# Calculated mean nearest-neighbour distance and density: crystals that contain nickel

The mean nearest-neighbour distance and density in the following table are calculated values. They were obtained with SevenNet-l3i5 in SevenNet for 15 crystals that contain nickel. The mean atomic mass follows from the formula of each crystal, so it is not a calculated result.

| crystal | structure | mean nearest-neighbour distance (Å) | density (g/cm³) | mean atomic mass (u) |
|---|---|---|---|---|
| Ti2FeNiO6 | R3 | 1.9201 | 4.789 | 30.63 |
| Ca2CdNiO6 | P4/mmm | 2.0660 | 4.547 | 34.73 |
| SrNiO2 | Cmcm | 2.0721 | 5.287 | 44.58 |
| MnNi3N | P4/mmm | 2.0227 | 7.666 | 49.00 |
| CoNiSiGe | Pmc2_1 | 2.3170 | 7.152 | 54.59 |
| Al6NiRh3Ru2 | Pmmm | 2.5651 | 7.603 | 60.95 |
| NiCu3 | Cu3Au type | 2.5390 | 8.944 | 62.33 |
| NdAl2Ni | Cmcm | 2.5774 | 5.534 | 64.22 |
| Mn3Ni3BiP2 | P-6 | 2.3775 | 8.401 | 67.98 |
| Fe2Ni3Ag3 | P4mm | 2.5323 | 9.121 | 76.42 |
| Al4NiPt2Ru | Cmmm | 2.5586 | 9.893 | 82.23 |
| In2CoNi | P4/mmm | 2.7234 | 9.244 | 86.82 |
| CrNiTe2 | Imm2 | 2.6804 | 7.535 | 91.47 |
| HfNiGe | half-Heusler | 2.5499 | 10.077 | 103.27 |
| NiPdTe4 | C2/m | 2.6126 | 7.719 | 112.59 |

The mean atomic mass and the mean nearest-neighbour distance tend to move together in this table, although not every pair of crystals follows the pattern. Fe2Ni3Ag3 and Al6NiRh3Ru2 go against this tendency. The mean atomic mass is 76.42 u for Fe2Ni3Ag3 and 60.95 u for Al6NiRh3Ru2, so it is higher for Fe2Ni3Ag3, but the mean nearest-neighbour distance of Fe2Ni3Ag3 is smaller: 2.5323 Å compared with 2.5651 Å. The largest mean nearest-neighbour distance in the table belongs to In2CoNi and the smallest mean nearest-neighbour distance to Ti2FeNiO6.